### Elastic constant C44, transverse speed of sound, Poisson's ratio and longitudinal speed of sound in a set of crystals of two elements

All of the numbers in the following table come from calculations with PBE+D3, run in CP2K. They give the elastic constant C44, transverse speed of sound, Poisson's ratio and longitudinal speed of sound of 9 crystals of two elements.

```
crystal	C44 (GPa)	transverse speed of sound (km/s)	Poisson's ratio	longitudinal speed of sound (km/s)
SiC (P6_3mc)	167.5	7.782	0.16	12.196
P2Se3 (R-3m)	13.8	2.305	0.23	3.909
GaAs (zinc blende)	52.0	2.813	0.24	4.801
AgI (rock salt)	9.8	1.333	0.36	2.819
CuBr (zinc blende)	17.5	1.470	0.40	3.607
ZnO (wurtzite)	32.9	2.617	0.37	5.706
KCl (rock salt)	6.5	2.191	0.25	3.812
LaPb3 (Cu3Au type)	27.0	1.399	0.32	2.710
SiC (wurtzite)	158.1	7.751	0.16	12.171
```

As a rule of thumb for this table, a higher elastic constant C44 mostly comes with a higher transverse speed of sound, even if not every pair of crystals follows it. The comparison of LaPb3 with P2Se3 goes against the trend. Although LaPb3 has the higher elastic constant C44 of the two, 27.0 GPa rather than 13.8 GPa, its transverse speed of sound is lower: 1.399 km/s against 2.305 km/s. Reading down the column, we find that the elastic constant C44 is highest for SiC (P6_3mc), at 167.5 GPa, and lowest for KCl, at 6.5 GPa.